The table below lists the gap between filled and empty levels and maximum atomic spin moment of 10 tin-doped crystals that contain oxygen, as calculated with PBEsol in VASP 6.6.1.

| crystal | crystal structure | defect | gap between filled and empty levels (eV) | max. spin moment of an atom (μB) |
|---|---|---|---|---|
| NbGaO4 | C2/m | Sn-doped, cell of 36 atoms | 0.09 | 0.27 |
| Zn2CuAs2O8 | P-1 | Sn-doped, cell of 26 atoms | 0.00 | 0.41 |
| Al3InO6 | R3 | Sn-doped, cell of 40 atoms | 0.00 | 0.31 |
| AlPO4 | I-4 | Sn-doped, cell of 30 atoms | 0.36 | 0.34 |
| BiBrO | – | Sn-doped, sheet, cell of 24 atoms | 0.17 | 0.34 |
| YVO4 | I4_1/amd | Sn-doped, cell of 36 atoms | 0.00 | 0.11 |
| Ni2SiO4 | spinel | Sn-doped, cell of 28 atoms | 0.32 | 1.55 |
| ScAuO2 | R-3m | Sn-doped, cell of 28 atoms | 0.00 | 0.26 |
| CrClO | – | Sn-doped, sheet, cell of 24 atoms | 0.65 | 2.80 |
| NaLiNb2O6 | R3 | Sn-doped, cell of 40 atoms | 0.00 | 0.16 |

The data indicate that gap between filled and empty levels and maximum atomic spin moment tend to increase together. A larger gap between filled and empty levels is mostly accompanied by a larger maximum atomic spin moment. The tendency is not followed by Sn-doped NbGaO4 and Sn-doped Zn2CuAs2O8. Here Sn-doped NbGaO4 has the larger gap between filled and empty levels, 0.09 eV compared with 0.00 eV, while its maximum atomic spin moment of 0.27 μB is smaller than the value of 0.41 μB for Sn-doped Zn2CuAs2O8.